**Point defects in crystals that contain lutetium compared by distance to the site's neighbours, density of states near the Fermi level and change in volume per atom**

The table below lists the distance to the site's neighbours, density of states near the Fermi level and change in volume per atom of 12 point defects in crystals that contain lutetium, calculated with PBEsol in VASP.

| crystal | crystal structure | defect | mean distance to neighbours (Å) | DOS within 0.4 eV of the Fermi level (states/eV per atom) | change in volume (%) |
|---|---|---|---|---|---|
| LuB2C2 | P4/mbm | 25% N | 1.527 | 0.168 | -1.30 |
| LuN | I4/mmm | 6.25% Hf, −0.8% biaxial strain in the (001) plane | 2.259 | 0.063 | -0.57 |
| LuSc2N3 | P-3m1 | 16.7% C | 2.331 | 0.175 | 1.86 |
| Lu6ZnSnC2 | P4/mmm | B-doped, cell of 30 atoms | 2.387 | 0.464 | 1.39 |
| Lu2InPd2 | P4/mbm | 25% Cu | 2.846 | 0.593 | -1.21 |
| Lu2Al8Co | P4/mmm | La-doped, cell of 33 atoms | 2.998 | 0.315 | 1.61 |
| LuAl3 | P6_3/mmc | Pb-doped, cell of 24 atoms | 3.027 | 0.360 | 2.82 |
| LuBi | rock salt | 25% Hf | 3.028 | 0.318 | -3.65 |
| LuTe | NiAs type | 12.5% I | 3.037 | 0.676 | -0.46 |
| Lu2TlAg | Heusler | 12.5% Au | 3.068 | 0.696 | -0.22 |
| LuIn3 | Cu3Au type | Zr-doped, cell of 32 atoms | 3.168 | 0.375 | -0.72 |
| LuAl2 | cubic Laves | Sr-doped, cell of 24 atoms | 3.299 | 0.491 | 2.34 |

Distance to the site's neighbours and density of states near the Fermi level tend to rise together here, with some exceptions. Compare LuBi with 25% Hf with B-doped Lu6ZnSnC2. The distance to the site's neighbours of LuBi with 25% Hf is larger (3.028 Å against 2.387 Å), yet its density of states near the Fermi level (0.318 states/eV per atom) is lower than that of B-doped Lu6ZnSnC2 (0.464 states/eV per atom). The highest density of states near the Fermi level in the table belongs to Lu2TlAg with 12.5% Au (0.696 states/eV per atom), the lowest to LuN with 6.25% Hf (0.063 states/eV per atom). Pb-doped LuAl3 and Lu2TlAg with 12.5% Au have nearly the same distance to the site's neighbours (3.027 Å and 3.068 Å) but clearly different densities of states near the Fermi level (0.360 states/eV per atom and 0.696 states/eV per atom).